# Mean nearest-neighbour distances of crystals of space group P3m1 that contain molybdenum

We calculate the mean nearest-neighbour distances of 15 crystals of space group P3m1 that contain molybdenum. We use PBE and run the calculations in VASP 6.6.1. The table below shows the results. The formula fixes the mean atomic mass. The calculations do not produce it.

```json
[
  {"crystal": "Hf3Mo3CN5", "mean atomic mass (u)": 75.4, "mean nearest-neighbour distance (Å)": 2.19},
  {"crystal": "TaWMo", "mean atomic mass (u)": 153.6, "mean nearest-neighbour distance (Å)": 2.77},
  {"crystal": "Nb2WMo3", "mean atomic mass (u)": 109.6, "mean nearest-neighbour distance (Å)": 2.77},
  {"crystal": "WMoCO", "mean atomic mass (u)": 77.0, "mean nearest-neighbour distance (Å)": 2.02},
  {"crystal": "HfMoC", "mean atomic mass (u)": 95.5, "mean nearest-neighbour distance (Å)": 2.19},
  {"crystal": "PdPt2Mo3Si3", "mean atomic mass (u)": 96.5, "mean nearest-neighbour distance (Å)": 2.47},
  {"crystal": "Co3Ni3WMo", "mean atomic mass (u)": 79.1, "mean nearest-neighbour distance (Å)": 2.51},
  {"crystal": "TaMo7N8", "mean atomic mass (u)": 60.3, "mean nearest-neighbour distance (Å)": 2.17},
  {"crystal": "TaWMoN3", "mean atomic mass (u)": 83.8, "mean nearest-neighbour distance (Å)": 2.20},
  {"crystal": "NbMoCN", "mean atomic mass (u)": 53.7, "mean nearest-neighbour distance (Å)": 2.21},
  {"crystal": "Cr3Mo3CN5", "mean atomic mass (u)": 43.8, "mean nearest-neighbour distance (Å)": 2.08},
  {"crystal": "CrMo7N8", "mean atomic mass (u)": 52.2, "mean nearest-neighbour distance (Å)": 2.12},
  {"crystal": "WMoTeO9", "mean atomic mass (u)": 45.9, "mean nearest-neighbour distance (Å)": 1.91},
  {"crystal": "TiTaMoP3", "mean atomic mass (u)": 69.6, "mean nearest-neighbour distance (Å)": 2.49},
  {"crystal": "Mo3GeSnC3", "mean atomic mass (u)": 64.4, "mean nearest-neighbour distance (Å)": 2.10}
]
```

As a rule, a higher mean atomic mass comes with a larger mean nearest-neighbour distance. The rule is a tendency, not a law. NbMoCN has a mean atomic mass of 53.7 u and a mean nearest-neighbour distance of 2.21 Å. WMoCO has a higher mean atomic mass, 77.0 u. Its mean nearest-neighbour distance, 2.02 Å, is nonetheless smaller. This pair goes against the trend.

Calculations like these leave open whether each crystal can actually be made. A few may exist only on paper.